Here we look at 11 crystals that contain nickel. Their density, volume per atom and c-axis product of resistivity and mean free path were calculated with PBE, using VASP 6.6.1, and are collected in the table.

```
crystal            density (g/cm³)  volume per atom (Å³)  c-axis product of resistivity and mean free path (×10⁻¹⁶ Ω m²)
In3NiCu (P3m1)               8.140                 19.04                                                            20.2
CaNi2Si2 (I4/mmm)            4.586                 15.47                                                            11.3
Al3Ni (R-3m)                 3.982                 14.56                                                            13.8
Ga3Ni2 (P-3m1)               7.659                 14.16                                                            18.5
FeNiPt2 (P4/mmm)            15.236                 13.75                                                             9.3
Al2NiCu (P-6m2)              5.548                 13.18                                                            10.0
FeNi2Rh (P3m1)               9.409                 12.18                                                            13.7
AlCoNi (P3m1)                6.787                 11.79                                                            12.5
Fe2CoNi (P4/mmm)             8.279                 11.50                                                             6.2
FeNi (I4_1/amd)              8.359                 11.38                                                             6.9
FeCo2Ni (R-3m)               8.691                 11.10                                                             7.5
```

As a rule, the volume per atom and the c-axis product of resistivity and mean free path rise together here, although the rule need not hold for every pair. Check FeNiPt2 and AlCoNi for yourself. FeNiPt2 has the larger volume per atom (13.75 Å³, against 11.79 Å³ for AlCoNi), yet its c-axis product of resistivity and mean free path (9.3 ×10⁻¹⁶ Ω m²) is smaller than that of AlCoNi (12.5 ×10⁻¹⁶ Ω m²). The 5 crystals that contain iron have a mean c-axis product of resistivity and mean free path of 8.7 ×10⁻¹⁶ Ω m². The others have a mean of 14.4 ×10⁻¹⁶ Ω m². In this set, no crystal has a c-axis product of resistivity and mean free path above that of In3NiCu (20.2 ×10⁻¹⁶ Ω m²), and none has one below that of Fe2CoNi (6.2 ×10⁻¹⁶ Ω m²). With PBE, calculated volumes usually come out a little too large, so the densities come out a little too low.